Formation energy and density of states near the Fermi level across crystals of space group R-3m

Below are optB88-vdW values of formation energy and density of states near the Fermi level for 6 crystals of space group R-3m, obtained with VASP. Mean atomic masses are taken from the formulas rather than computed.

```
crystal,formation energy (eV/atom),DOS within 0.2 eV of the Fermi level (states/eV per atom),mean atomic mass (u)
Zn2N,0.2791,0.294,48
GaIr,-0.2380,0.660,131
Co3Pb2S2,-0.3024,0.649,94
ScGaSb2,-0.3199,0.659,90
ScGaP2,-0.6418,0.314,44
Sr2N,-0.7493,0.340,63
```

Mean atomic mass and density of states near the Fermi level tend to increase together across the table. One departure: Zn2N exceeds ScGaP2 in mean atomic mass (48 u against 44 u), while its density of states near the Fermi level of 0.294 states/eV per atom is lower than the 0.314 states/eV per atom of ScGaP2. GaIr has the highest density of states near the Fermi level (0.660 states/eV per atom), Zn2N the lowest (0.294 states/eV per atom).